Crystals of space group R3, with computed birefringence and Poisson's ratio

For 14 crystals of space group R3, the birefringence and Poisson's ratio were calculated with PBE, using VASP 6.6.1, and the results are collected in the following table.

| crystal | birefringence, extraordinary less ordinary index | Poisson's ratio |
|---|---|---|
| LaLuAl2O6 | -0.046 | 0.240 |
| ScAl5N6 | 0.062 | 0.271 |
| MgHf2ZnO6 | -0.023 | 0.281 |
| MgZnSi2O6 | 0.003 | 0.281 |
| Al3BiO6 | 0.000 | 0.284 |
| Mg2ZrGeO6 | 0.030 | 0.285 |
| LuY2ScO6 | -0.061 | 0.295 |
| YAl2GaO6 | -0.061 | 0.299 |
| LuSc2AlO6 | -0.072 | 0.301 |
| MgZnGe2O6 | -0.070 | 0.301 |
| ScGaBi2O6 | -0.088 | 0.312 |
| ScGaIn2O6 | -0.064 | 0.323 |
| LiNbMoO6 | -0.135 | 0.332 |
| Hf3Si3N8 | -0.083 | 0.333 |

Of the crystals listed, Hf3Si3N8 has the highest Poisson's ratio (0.333), while LaLuAl2O6 has the lowest Poisson's ratio (0.240). The birefringence and the Poisson's ratio are seen to move in opposite directions in most cases, so that crystals with a higher birefringence tend to show a lower Poisson's ratio. If Mg2ZrGeO6 is compared with LaLuAl2O6, the tendency is seen to be reversed. The birefringence of Mg2ZrGeO6 (0.030) is higher than that of LaLuAl2O6 (-0.046), whereas its Poisson's ratio (0.285) is higher than that of LaLuAl2O6 (0.240).